# The net spin moment per atom and formation energy of crystals that contain hafnium

This table collects 11 crystals that contain hafnium together with their net spin moment per atom and formation energy. The values come from calculations with PBEsol, run in VASP. The mean atomic mass is worked out from the formula, not from the calculations.

```json
[
  {"crystal": "HfMnCo", "structure": "Imma", "net moment per atom (μB)": 0.4, "mean atomic mass (u)": 97.5, "formation energy (eV/atom)": -0.35},
  {"crystal": "MgHf2CdFe4Re4", "structure": "P1", "net moment per atom (μB)": 0.4, "mean atomic mass (u)": 121.8, "formation energy (eV/atom)": -0.06},
  {"crystal": "Hf2CrCN2", "structure": "P3m1", "net moment per atom (μB)": 0.3, "mean atomic mass (u)": 74.8, "formation energy (eV/atom)": -1.26},
  {"crystal": "MgHfFe2Re2", "structure": "Pm", "net moment per atom (μB)": 0.3, "mean atomic mass (u)": 114.5, "formation energy (eV/atom)": -0.11},
  {"crystal": "HfNbV2O8", "structure": "P2", "net moment per atom (μB)": 0.2, "mean atomic mass (u)": 41.8, "formation energy (eV/atom)": -2.78},
  {"crystal": "HfTiVWO8", "structure": "P2", "net moment per atom (μB)": 0.2, "mean atomic mass (u)": 49.1, "formation energy (eV/atom)": -2.74},
  {"crystal": "HfVS4", "structure": "P2_1/c", "net moment per atom (μB)": 0.2, "mean atomic mass (u)": 59.6, "formation energy (eV/atom)": -1.11},
  {"crystal": "ZrHfVO6", "structure": "P3m1", "net moment per atom (μB)": 0.1, "mean atomic mass (u)": 46.3, "formation energy (eV/atom)": -3.06},
  {"crystal": "Hf2TiVO8", "structure": "C2/m", "net moment per atom (μB)": 0.1, "mean atomic mass (u)": 48.6, "formation energy (eV/atom)": -3.15},
  {"crystal": "HfVSn2S8", "structure": "C2/m", "net moment per atom (μB)": 0.1, "mean atomic mass (u)": 60.3, "formation energy (eV/atom)": -0.76},
  {"crystal": "BaHfFe2O6", "structure": "R3", "net moment per atom (μB)": 0.0, "mean atomic mass (u)": 52.4, "formation energy (eV/atom)": -2.27}
]
```

As a general tendency, the formation energy is higher where the mean atomic mass is higher. Hf2TiVO8 and HfNbV2O8 go against this. With 48.6 u, Hf2TiVO8 has the higher mean atomic mass (for HfNbV2O8 it is 41.8 u), but the formation energy of Hf2TiVO8, −3.15 eV/atom, is lower than that of HfNbV2O8, −2.78 eV/atom. On average, the formation energy is −2.80 eV/atom for the 5 crystals that contain oxygen and −0.61 eV/atom for the remaining ones. The highest formation energy belongs to MgHf2CdFe4Re4 (−0.06 eV/atom), and the lowest to Hf2TiVO8 (−3.15 eV/atom).